# Calculated band gap and effective electron mass across crystals of space group R-3m

The table lists the band gap and effective electron mass of 10 crystals of space group R-3m, which we calculate with PBE in FLEUR. A relaxation with r2SCAN precedes these calculations and fixes the structures. We derive the mean atomic mass from the formula, not from the calculations.

```
crystal,mean atomic mass (u),band gap (eV),electron mass (mₑ)
InTlS2,95.8,0.7,0.25
YTlS2,89.4,1.5,1.17
LiAsSe2,60.0,0.8,0.16
Li6BiSb,46.5,0.5,0.34
NaAsSe2,64.0,0.8,0.15
CuRhO2,49.6,0.7,0.54
InCuO2,52.6,0.4,0.49
MgZnSe2,61.9,0.3,0.22
LiCuCl2,35.3,1.9,0.38
NaBiSe2,97.5,1.1,0.17
```

Across the table, the mean atomic mass gives no clear guide to the band gap. Of all entries, LiCuCl2 has the largest band gap, at 1.9 eV, and MgZnSe2 has the smallest, at 0.3 eV.